## Calculated substitution energy and change in volume per atom for zinc-doped crystals that contain copper

The following table gives the substitution energy and change in volume per atom of 11 zinc-doped crystals that contain copper. The values are results of PBEsol calculations carried out in Quantum ESPRESSO 7.5.

| crystal | crystal structure | defect | substitution energy (eV) | change in volume (%) |
|---|---|---|---|---|
| Al7CuRu8 | I4/mmm | Zn-doped, cell of 32 atoms | 1.655 | 0.005 |
| CuCSN | P6_3mc | Zn-doped, cell of 32 atoms | 1.380 | 1.057 |
| YCuO2 | R-3m | Zn-doped, cell of 28 atoms | 0.851 | 0.429 |
| Al2Cu | antifluorite | Zn-doped, cell of 24 atoms | 0.663 | 1.110 |
| AlCu | R-3m | Zn-doped, cell of 32 atoms | 0.165 | -0.300 |
| SrCu2As2 | I4/mmm | Zn-doped, cell of 25 atoms | 0.056 | 1.207 |
| Co2Cu | P-3m1 | Zn-doped, cell of 27 atoms | 0.026 | 0.757 |
| InCuSe2 | I-42d | Zn-doped, cell of 32 atoms | 0.016 | -1.809 |
| Ti4Cu2O | F-43m | Zn-doped, cell of 28 atoms | -0.281 | 0.447 |
| Cr2CuSe4 | spinel | Zn-doped, cell of 28 atoms | -0.552 | 1.480 |
| Cu3AsSe4 | I-42m | Zn-doped, cell of 32 atoms | -0.598 | 0.969 |

Whether the change in volume per atom is high or low tells little about the substitution energy of these crystals. No crystal in the table exceeds Zn-doped Al7CuRu8 in substitution energy (1.655 eV), and none falls below Zn-doped Cu3AsSe4 (-0.598 eV). The 3 crystals that contain selenium have a mean substitution energy of -0.378 eV, the remainder one of 0.564 eV.

All defects are taken as neutral, with energies given for exchange of atoms with the pure elements.